## Calculated values of density, elastic constant C11 and bulk modulus for crystals of three elements

Calculations with PBEsol in Quantum ESPRESSO yield the density, elastic constant C11 and bulk modulus for 12 crystals of three elements. These values make up the table.

\begin{tabular}{lrrrr}
\hline
crystal & structure & density (g/cm³) & C11 (GPa) & bulk modulus (GPa) \\
\hline
KLiSe & P4/nmm & 2.9 & 54 & 26.68 \\
In4SbP3 & P-43m & 5.1 & 83 & 58.85 \\
SrZnO2 & R-3m & 4.2 & 85 & 65.44 \\
HfAl2Ru & F-43m & 8.9 & 165 & 162.81 \\
YInN2 & P-4m2 & 5.8 & 198 & 123.09 \\
Sc3InC & Pm-3m & 4.8 & 231 & 105.45 \\
TaGaNi2 & Heusler & 11.9 & 236 & 217.02 \\
TiPtSi & half-Heusler & 9.1 & 247 & 179.98 \\
BaFeO3 & cubic perovskite & 6.8 & 268 & 166.45 \\
Al2NiRu & Heusler & 7.1 & 274 & 196.53 \\
AlGaO3 & cubic perovskite & 5.0 & 295 & 184.13 \\
HfTiN2 & P4/mmm & 10.1 & 524 & 288.29 \\
\hline
\end{tabular}

The bulk modulus broadly follows the elastic constant C11. One exception is Sc3InC. Its elastic constant C11 of 231 GPa exceeds the 165 GPa of HfAl2Ru, but its bulk modulus (105.45 GPa) is lower than that of HfAl2Ru (162.81 GPa). The tendency also fails for BaFeO3 and TaGaNi2. The elastic constant C11 is higher for BaFeO3 (268 GPa) than for TaGaNi2 (236 GPa). The bulk modulus, by contrast, is lower for BaFeO3 (166.45 GPa) than for TaGaNi2 (217.02 GPa). Of all crystals in the table, HfTiN2 has the highest elastic constant C11, at 524 GPa. The lowest elastic constant C11 belongs to KLiSe, at 54 GPa.